**Computed band gap and electron affinity for a set of films that contain oxygen**

Below are 8 films that contain oxygen. For each one, VASP 6.6.1 calculations at the optB86b-vdW level give the band gap and electron affinity shown. You start from structures that were already relaxed with PBEsol.

```
crystal,crystal structure,film,band gap (eV),electron affinity (eV)
MgO(001),–,"10 Å, Mg at the surface",3.485,1.946
YVO4(100),I4_1/amd,10.7 Å,2.745,4.691
NbInO4(001),P2/c,10.3 Å,2.708,4.213
SrO2(100),–,"10 Å, O at the surface",2.197,1.991
ZrSiO4(101),I4_1/a,12.9 Å,3.539,2.502
MgZnO2(11-20),P3m1,8.2 Å,2.153,3.740
Ba2SO(11-20),R-3m,4.1 Å,2.014,1.950
Mg3Ge2O5(001),–,"10 Å, Ge at the surface",1.808,3.373
```

ZrSiO4(101) has the largest band gap in the table, 3.539 eV, and Mg3Ge2O5(001) has the smallest, 1.808 eV. Knowing the band gap of a crystal here tells you little about its electron affinity.